## Films that contain zinc: surface energy and work function

Below are the surface energy and work function of 8 films that contain zinc. Each value was computed with PBE in VASP 6.6.1.

```
crystal          crystal structure    film  surface energy (J/m²)  work function (eV)
ZnNi(110)                   P4/mmm   9.6 Å                  1.569               4.447
ZnO(110)                 rock salt   4.6 Å                  1.523               4.966
Zn2GaNi3(110)               P4/mmm   7.9 Å                  1.399               4.642
ZnCu2(100)                    C2/m   7.9 Å                  1.250               4.185
Li2ZnSi3(11-20)               P3m1   6.1 Å                  0.760               4.382
ZnIn2(101)                  I4/mcm   6.5 Å                  0.441               4.049
KZn2Ga2(100)                P4/nmm   4.4 Å                  0.404               2.865
Na2Zn(101)                  I4/mcm  11.2 Å                  0.276               2.735
```

With some exceptions, the crystals with higher surface energies are also those with larger work functions. ZnNi(110) and ZnO(110) run against this tendency. Although the surface energy of ZnNi(110) is higher, 1.569 J/m² as against 1.523 J/m², its work function (4.447 eV) is smaller than that of ZnO(110) (4.966 eV). The work function ranges from 2.735 eV for Na2Zn(101) to 4.966 eV for ZnO(110).